Listed below are 9 crystals of space group P-4m2 that contain bismuth together with their lattice parameter a and formation energy. All values were calculated with PBEsol using VASP 6.6.1.

| crystal | a (Å) | formation energy (eV/atom) |
|---|---|---|
| BiVO4 | 3.5360 | -1.5190 |
| BiSbO4 | 3.6504 | -1.1776 |
| Zr2AlBiTe2 | 3.9917 | -0.6935 |
| Zr2GaBiTe2 | 3.9988 | -0.7233 |
| Zr2InBiTe2 | 4.1033 | -0.6320 |
| CdSiBi2 | 4.3660 | 0.2700 |
| Ca2ScMnBi4 | 4.4781 | -0.4575 |
| GaIn5Bi6 | 4.8707 | -0.0066 |
| K2AgBiSb2 | 4.9052 | -0.2227 |

For K2AgBiSb2, a lattice parameter a of 4.9052 Å is calculated, which is the largest in the table. The smallest lattice parameter a is that of BiVO4, 3.5360 Å. In general, the lattice parameter a is larger where the formation energy is higher.

CdSiBi2 and K2AgBiSb2 go against this. Although the formation energy of CdSiBi2 (0.2700 eV/atom) is higher than that of K2AgBiSb2 (-0.2227 eV/atom), a smaller lattice parameter a is obtained for CdSiBi2: 4.3660 Å against 4.9052 Å. When one element is replaced by the next one down its group, the lattice parameter a rises at each step: Zr2AlBiTe2 3.9917 Å, Zr2GaBiTe2 3.9988 Å, Zr2InBiTe2 4.1033 Å.